Listed below are 9 point defects in crystals that contain aluminium. For each, the maximum atomic spin moment and gap between filled and empty levels were calculated with LDA, using CP2K. The structures used here come from an earlier relaxation with PBEsol.

```
crystal    crystal structure                                      defect  max. spin moment of an atom (μB)  gap between filled and empty levels (eV)
Ca4Al6O13              I-43m                                     7.69% N                             0.922                                      0.86
Al2In5N7                  C2                Al vacancy, cell of 27 atoms                             0.732                                      0.31
AlBiO3                   R3c                  Sn-doped, cell of 40 atoms                             0.530                                      0.25
Al4AsP3                   Cm                As vacancy, cell of 31 atoms                             0.217                                      0.06
Al3InO6                   R3                In vacancy, cell of 39 atoms                             0.515                                      0.02
Al2GaP3                 P3m1          P-on-Ga antisite, cell of 24 atoms                             0.000                                      0.00
LaYAl2O6                 R32                  Hg-doped, cell of 40 atoms                             0.163                                      0.00
AlGaO3                    R3  Ga vacancy (6-fold site), cell of 39 atoms                             0.323                                      0.00
AlN                 wurtzite                  Ge-doped, cell of 36 atoms                             0.385                                      0.00
```

Crystals with a larger gap between filled and empty levels mostly have a larger maximum atomic spin moment as well. This is a tendency, and exceptions occur. Against the trend, the maximum atomic spin moment of the As vacancy in Al4AsP3 is smaller than that of Ge-doped AlN, at 0.217 μB against 0.385 μB. This holds although the gap between filled and empty levels of the As vacancy in Al4AsP3 is larger, at 0.06 eV against 0.00 eV.